Calculated maximum zone-centre phonon frequency without LO shift, Poisson's ratio and Debye temperature for crystals of three elements

The table below lists the maximum zone-centre phonon frequency without LO shift, Poisson's ratio and Debye temperature of 7 crystals of three elements, all calculated with PET-MAD-S 1.6+D3(BJ) in UPET 0.3.1.

| crystal | structure | max. phonon at Γ, no LO shift (cm⁻¹) | Poisson's ratio | elastic Debye temperature (K) |
|---|---|---|---|---|
| ScAl2F9 | P4/mmm | 761.0 | 0.27 | 654.80 |
| KCoO2 | R-3m | 561.5 | 0.25 | 632.33 |
| AgPO3 | Fd-3m | 851.5 | 0.31 | 618.03 |
| Ga3In2As5 | C2 | 254.4 | 0.26 | 285.47 |
| Ca4CI4 | I4/mmm | 360.1 | 0.26 | 247.16 |
| Ga2InSb3 | P3m1 | 223.0 | 0.27 | 228.15 |
| CsKF2 | P4/mmm | 217.2 | 0.37 | 168.65 |

There is a clear tendency here: where the Debye temperature is higher, the maximum zone-centre phonon frequency without LO shift is usually higher too. Compare ScAl2F9 and AgPO3. ScAl2F9 has the higher Debye temperature, 654.80 K against 618.03 K. But its maximum zone-centre phonon frequency without LO shift, 761.0 cm⁻¹, is lower than the 851.5 cm⁻¹ of AgPO3. Of all the crystals listed, AgPO3 has the highest maximum zone-centre phonon frequency without LO shift, 851.5 cm⁻¹, while CsKF2 has the lowest, 217.2 cm⁻¹.